## Point defects in crystals that contain germanium: density of states near the Fermi level and defect formation energy

We calculated the density of states near the Fermi level and defect formation energy of 13 point defects in crystals that contain germanium with PBEsol, using GPAW. The table shows the results.

```
crystal   crystal structure                                                       defect  DOS within 0.4 eV of the Fermi level (states/eV per atom)  defect formation energy (eV)
Si3Ge2Sn               P3m1                                 Sn vacancy, cell of 23 atoms                                                       0.27                         1.630
Si14GeC                P3m1                  Si vacancy (site 6 of 14), cell of 47 atoms                                                       0.14                         3.361
W3Si4Ge2               Fmm2    Si vacancy (next to 2 Ge, 3 Si and 5 W), cell of 26 atoms                                                       0.34                         2.508
Ge5Sn3                  R3m                   Sn vacancy (site 1 of 3), cell of 31 atoms                                                       0.25                         2.355
BeGeAs2                P3m1                             H interstitial, cell of 37 atoms                                                       0.12                         0.851
Ge                      R-3                            Ge interstitial, cell of 33 atoms                                                       0.27                         2.165
Si3Ge2C               I-4m2                          Si-on-Ge antisite, cell of 30 atoms                                                       0.08                        -0.430
Si2Ge3Sn               P3m1  Si-on-Ge antisite (next to 1 Si and 3 Sn), cell of 24 atoms                                                       0.08                         0.057
Na6GeSe               P-6m2                   Na vacancy (3-fold site), cell of 23 atoms                                                       0.22                        -0.363
Si4GeC3               P-43m                          Ge-on-Si antisite, cell of 32 atoms                                                       0.12                         0.783
Ti4Si7Ge                 C2                   Ti vacancy (site 3 of 3), cell of 23 atoms                                                       0.45                         4.008
Ge7Sn3                  R3m            Ge-on-Sn antisite (site 1 of 3), cell of 30 atoms                                                       0.11                        -0.365
Ge7C                   P3m1                             C interstitial, cell of 33 atoms                                                       0.17                         1.053
```

The defect formation energy of the Ti vacancy in Ti4Si7Ge, 4.008 eV, is the highest value in the table, and that of the Si-on-Ge antisite in Si3Ge2C, -0.430 eV, is the lowest. As a tendency, the density of states near the Fermi level increases with the defect formation energy, so crystals with a higher defect formation energy mostly show a higher density of states near the Fermi level. The tendency does not hold for the Si vacancy in Si14GeC and the Sn vacancy in Si3Ge2Sn. Although the defect formation energy of the Si vacancy in Si14GeC is higher (3.361 eV against 1.630 eV), its density of states near the Fermi level is lower (0.14 states/eV per atom against 0.27 states/eV per atom).